This table covers band gaps for 10 crystals of space group I-4m2. The numbers come from calculations. They were run in Elk with PBE. The structures came from an earlier relaxation. That relaxation used PBEsol. The mean atomic mass is known from the formula alone. The calculations do not produce it.

```
crystal    mean atomic mass (u)  band gap (eV)
NaLiLu2O4                    55            4.1
LaTaO4                       64            2.4
AlGa2As2P                    58            1.3
TiSi2C3                      23            0.8
SiGe                         50            0.5
In2CuSbS2                    80            0.0
In2CuAsS2                    72            0.0
GaIn2As3                     87            0.0
ZnHg2Se3                    117            0.0
In2CuPS2                     65            0.0
```

The mean atomic mass of LaTaO4 is 64 u. The mean atomic mass of In2CuPS2 is 65 u, nearly the same. The band gap is 2.4 eV for LaTaO4 and 0.0 eV for In2CuPS2. There is an inverse trend here. Where the mean atomic mass is higher, the band gap is mostly smaller. An exception is LaTaO4 compared with SiGe. Its mean atomic mass is higher: 64 u versus 50 u. Its band gap is larger: 2.4 eV versus 0.5 eV. Consider the crystals that contain indium. There are 4 of them. On average their band gap is 0.0 eV, against 1.5 eV for the others.